### A table of lattice parameter a and elastic constant C44 for crystals with the half-Heusler structure

To get a feel for how such data can be read, we start from a table of 9 crystals with the half-Heusler structure. Their lattice parameter a and elastic constant C44 were calculated with MACE-MPA-0 in MACE 0.3.16.

| crystal | a (Å) | C44 (GPa) |
|---|---|---|
| LiZnN | 4.9064 | 69.02 |
| VMoSi | 5.8150 | 24.48 |
| PdMoSi | 5.8175 | 48.53 |
| ZnAlPd | 5.9485 | 16.00 |
| ScPdSb | 6.3680 | 45.81 |
| ErAlAu | 6.5864 | 18.80 |
| LiTbBi | 6.6491 | 15.03 |
| DyPtBi | 6.7210 | 31.79 |
| CaLiBi | 7.1897 | 13.43 |

If we sort the table by elastic constant C44, LiZnN comes out on top with 69.02 GPa, and CaLiBi sits at the bottom with 13.43 GPa. As a rule of thumb for this table, a larger lattice parameter a mostly comes with a lower elastic constant C44, even if not every pair of crystals follows it. An exception can be found in DyPtBi and ZnAlPd. With 6.7210 Å, DyPtBi has a larger lattice parameter a than ZnAlPd with 5.9485 Å, yet its elastic constant C44 (31.79 GPa) is higher than the elastic constant C44 of ZnAlPd (16.00 GPa). The lattice parameter a of VMoSi (5.8150 Å) is almost equal to that of PdMoSi (5.8175 Å), and yet their values of elastic constant C44 are clearly apart: 24.48 GPa for VMoSi and 48.53 GPa for PdMoSi.